Calculated formation energy, band gap and effective electron mass of crystals that contain oxygen

For 16 crystals that contain oxygen, the table gives the formation energy, band gap and effective electron mass obtained from PBE calculations in SIESTA. Mean atomic masses in the table follow directly from the formulas and are not results of the calculations.

| crystal | formation energy (eV/atom) | band gap (eV) | electron mass (mₑ) | mean atomic mass (u) |
|---|---|---|---|---|
| LuScSi2O7 (C2) | -3.2046 | 4.55 | 2.29 | 35.28 |
| TaNbAs2O10 (Pmc2_1) | -1.8102 | 2.60 | 0.77 | 41.69 |
| LaAsO4 (Cmc2_1) | -2.1077 | 1.64 | 0.57 | 46.30 |
| Li2Ge2O5 (Ccc2) | -1.8275 | 2.93 | 0.52 | 26.57 |
| ZrGeO4 (P2_12_12) | -2.4701 | 2.73 | 0.50 | 37.98 |
| BaSrZr2O6 (P4/mmm) | -3.4033 | 3.12 | 0.50 | 50.34 |
| Sr2ZrSnO6 (I4/m) | -2.8006 | 3.69 | 0.48 | 48.12 |
| LuYAl2O6 (P4/mmm) | -3.2867 | 2.94 | 0.46 | 41.38 |
| Sr2TiSnO6 (Amm2) | -2.6894 | 2.23 | 0.46 | 43.78 |
| KTaO3 (cubic perovskite) | -2.7327 | 2.04 | 0.40 | 53.61 |
| YGaO3 (C2/m) | -2.7276 | 2.70 | 0.39 | 41.33 |
| CaZn3O4 (P3m1) | -1.8851 | 0.83 | 0.28 | 37.53 |
| BaSrIn2O5 (Cm) | -2.2158 | 0.98 | 0.26 | 59.40 |
| CaZn3O4 (Amm2) | -1.7742 | 1.38 | 0.24 | 37.53 |
| KYSn2O6 (P4/mmm) | -2.0615 | 0.66 | 0.17 | 46.14 |
| Zn5CdO6 (P3m1) | -1.4896 | 0.30 | 0.11 | 44.61 |

Where the band gap is larger, the formation energy is usually lower. With a band gap of 2.60 eV, TaNbAs2O10 exceeds BaSrIn2O5 (0.98 eV) in this respect, yet the formation energy of TaNbAs2O10, -1.8102 eV/atom, is higher than that of BaSrIn2O5, -2.2158 eV/atom. At -1.4896 eV/atom, the formation energy of Zn5CdO6 is the highest in the set. That of BaSrZr2O6, -3.4033 eV/atom, is the lowest. Li2Ge2O5 and LuYAl2O6 have nearly the same band gap (2.93 eV and 2.94 eV) but clearly different formation energies: -1.8275 eV/atom and -3.2867 eV/atom. The 3 crystals that contain zinc have a mean formation energy of -1.7163 eV/atom, the others one of -2.5644 eV/atom.